## Band gap and mean nearest-neighbour distance for a set of crystals that contain zinc

For 15 crystals that contain zinc, the band gap and mean nearest-neighbour distance were calculated with PBE using VASP, and the results are collected in the table below. It should be kept in mind that the mean atomic mass follows from the formula and is therefore not an outcome of the calculations.

| crystal | band gap (eV) | mean atomic mass (u) | mean nearest-neighbour distance (Å) |
|---|---|---|---|
| KMg2Zn2AsO3 (Amm2) | 0.5 | 37.9 | 2.11 |
| Zn2Cd4Se3S3 (P-3m1) | 0.0 | 76.1 | 2.73 |
| ZnPb2N2 (I4/mmm) | 0.0 | 101.6 | 2.04 |
| MgZn2CdTe4 (Cm) | 1.1 | 97.2 | 2.72 |
| ZnPb (R-3m) | 0.0 | 136.3 | 3.04 |
| ZnSnSeS (P3m1) | 0.7 | 73.8 | 2.52 |
| CaZnCdSb2 (P3m1) | 0.0 | 92.3 | 2.91 |
| Sr2ZnN2 (I4/mmm) | 0.7 | 53.7 | 2.13 |
| ZnNiSe2 (R-3m) | 0.0 | 70.5 | 2.54 |
| Zn3BeO4 (Cm) | 1.4 | 33.6 | 1.83 |
| CaZnO2 (Cm) | 1.9 | 34.4 | 2.05 |
| Zn7Se5S2 (R3m) | 1.2 | 65.5 | 2.43 |
| Zn3CdTeSeS2 (Pmm2) | 0.8 | 72.4 | 2.47 |
| ZnHgS2 (P3m1) | 0.4 | 82.5 | 2.44 |
| BaZnBO3F (P-6) | 3.6 | 40.1 | 1.79 |

The mean atomic mass and the mean nearest-neighbour distance tend to increase together: crystals with a higher mean atomic mass mostly show a larger mean nearest-neighbour distance. Compared with ZnNiSe2, ZnPb2N2 has the higher mean atomic mass (101.6 u against 70.5 u) and nevertheless the smaller mean nearest-neighbour distance (2.04 Å against 2.54 Å), contrary to the tendency. The mean nearest-neighbour distance ranges from 1.79 Å for BaZnBO3F to 3.04 Å for ZnPb.